A comparison of distance to the site's neighbours, maximum gap near the Fermi level and change in volume per atom among zinc-doped crystals

Here we give the distance to the site's neighbours, maximum gap near the Fermi level and change in volume per atom for 7 zinc-doped crystals. These are calculated values, obtained with r2SCAN+D3(BJ) in the unnamed code.

| crystal | crystal structure | defect | mean distance to neighbours (Å) | max. gap near the Fermi level (eV) | change in volume (%) |
|---|---|---|---|---|---|
| YAlO3 | R32 | Zn-doped, cell of 40 atoms | 2.1850 | 4.709 | 1.5 |
| CuBS2 | I-42d | Zn-doped, cell of 40 atoms | 2.2974 | 1.813 | 0.5 |
| GaInP2 | R3m | Zn-doped, cell of 28 atoms | 2.3401 | 1.259 | -2.2 |
| YSc2InN4 | I-4m2 | Zn-doped, −0.75% biaxial strain in the (001) plane, cell of 40 atoms | 2.3399 | 1.120 | -0.1 |
| Ga2AgAsSe2 | I-4m2 | Zn-doped, cell of 30 atoms | 2.4361 | 0.502 | -0.4 |
| MoS2 | P6_3/mmc | Zn-doped, cell of 54 atoms | 2.4877 | 0.265 | 0.6 |
| InSe | P6_3/mmc | Zn-doped, cell of 32 atoms | 2.6573 | 0.209 | -0.8 |

Crystals with a larger maximum gap near the Fermi level tend to have a smaller distance to the site's neighbours, though not without exceptions. The rule does not hold for every pair. Although Zn-doped GaInP2 has the larger maximum gap near the Fermi level (1.259 eV, compared with 1.120 eV for Zn-doped YSc2InN4), its distance to the site's neighbours of 2.3401 Å is larger than the 2.3399 Å of Zn-doped YSc2InN4. At the two ends of the maximum gap near the Fermi level range stand Zn-doped YAlO3, at the top with 4.709 eV, and Zn-doped InSe, at the bottom with 0.209 eV.